Using UPET, the elastic constant C33, elastic constant C11, maximum zone-centre phonon frequency without LO shift and elastic constant C12 of the 17 crystals that contain cadmium collected in this table were computed with PET-OMat-S.

\begin{tabular}{lrrrr}
\hline
crystal & C33 (GPa) & C11 (GPa) & max. phonon at Γ, no LO shift (cm⁻¹) & C12 (GPa) \\
\hline
CdFe6Si (R-3m) & 166 & 157 & 375.23 & 5.80 \\
MgCd4Te5 (I-4m2) & 44 & 55 & 257.37 & 19.01 \\
ZnCd3Te4 (P3m1) & 68 & 55 & 169.46 & 28.68 \\
CdPbTe2 (R-3m) & 60 & 59 & 106.70 & 30.88 \\
CdPb2Te2Se (I4/mmm) & 90 & 51 & 156.14 & 31.31 \\
MgCd5Te3Se3 (P3m1) & 63 & 59 & 244.70 & 31.90 \\
Mg2Cd2HgS5 (P3m1) & 83 & 78 & 362.73 & 44.80 \\
InCd2CuS4 (I-42m) & 76 & 74 & 289.63 & 49.05 \\
CdCuS2 (P3m1) & 116 & 78 & 304.64 & 52.46 \\
EuCdTeS (R3m) & 60 & 44 & 178.73 & 54.19 \\
MgCd4O5 (I-4m2) & 107 & 134 & 498.36 & 62.19 \\
Al4CdPt (R-3m) & 119 & 126 & 279.54 & 69.15 \\
Zn2CdNi (P4/mmm) & 78 & 112 & 200.88 & 70.26 \\
MnAl9CdMo (P-6m2) & 81 & 124 & 379.71 & 72.36 \\
PrCdAu (P6\_3/mmc) & 62 & 114 & 139.78 & 75.86 \\
Sc3Ta3Cd2 (P-4m2) & 122 & 124 & 220.21 & 79.54 \\
Zn2CdCuO4 (P3m1) & 175 & 150 & 532.26 & 94.86 \\
\hline
\end{tabular}

Of all entries, CdPbTe2 has the lowest maximum zone-centre phonon frequency without LO shift at 106.70 cm⁻¹, whereas Zn2CdCuO4 reaches 532.26 cm⁻¹, the highest maximum zone-centre phonon frequency without LO shift listed. There is a general tendency for the maximum zone-centre phonon frequency without LO shift to be higher where the elastic constant C11 is higher. One deviation concerns PrCdAu and MgCd4Te5, where the elastic constant C11 is higher for PrCdAu (114 GPa, compared with 55 GPa for MgCd4Te5) but the maximum zone-centre phonon frequency without LO shift of PrCdAu (139.78 cm⁻¹) is lower than that of MgCd4Te5 (257.37 cm⁻¹). Likewise, CdPbTe2 shows the higher elastic constant C11 when compared with EuCdTeS (59 GPa and 44 GPa, respectively), but its maximum zone-centre phonon frequency without LO shift is lower (106.70 cm⁻¹ against 178.73 cm⁻¹). Averaged over the 6 entries that contain tellurium, the maximum zone-centre phonon frequency without LO shift is 185.52 cm⁻¹, whereas the remaining crystals average 325.72 cm⁻¹.